This exercise uses 16 crystals of space group Imm2. Their minimum optical phonon frequency and maximum zone-centre phonon frequency without LO shift come from calculations with SevenNet-l3i5 in SevenNet. The mean atomic mass is not a calculated result. It follows from the formula.

```
crystal,min. optical phonon at Γ (cm⁻¹),"max. phonon at Γ, no LO shift (cm⁻¹)",mean atomic mass (u)
YScAl2O6,-49,724.87,28.4
Al5AsP4,87,407.46,33.4
LaScAl2O6,-107,711.71,33.4
YScGaN3,-153,593.54,40.9
YNbO4,61,853.76,41.0
Al2Ga2InP5,74,397.25,46.3
AlGaInP3,82,392.24,50.7
NbIr2RuO8,85,721.18,58.9
ZrHfCrN3,102,746.21,60.6
Nb6AsP5,105,357.42,65.6
SiGe9,64,335.32,68.2
NiRu5Si3Ge3,59,286.13,72.2
ScNbFe2Mo2,73,317.40,73.6
Ga4InAs5,55,232.74,76.8
Sc2GeTe2Se2,-96,211.26,82.2
Pd3Rh5W,97,203.99,113.1
```

YNbO4 has the highest maximum zone-centre phonon frequency without LO shift in the table, 853.76 cm⁻¹. The lowest maximum zone-centre phonon frequency without LO shift belongs to Pd3Rh5W, with 203.99 cm⁻¹. Sort the crystals by mean atomic mass. The maximum zone-centre phonon frequency without LO shift then mostly falls. So a higher mean atomic mass tends to mean a lower maximum zone-centre phonon frequency without LO shift. Not every pair follows the trend. Take ZrHfCrN3 and Al5AsP4, with a mean atomic mass of 60.6 u and 33.4 u. The maximum zone-centre phonon frequency without LO shift values are 746.21 cm⁻¹ and 407.46 cm⁻¹. So the maximum zone-centre phonon frequency without LO shift of ZrHfCrN3 is higher, against the trend. On average, the maximum zone-centre phonon frequency without LO shift is 752.88 cm⁻¹ for the crystals that contain oxygen, of which there are 4. It is 373.41 cm⁻¹ for the rest.

A minus sign in the frequency column marks an imaginary frequency. The table contains at least one such entry. This tells us that the structure is not stable in this form.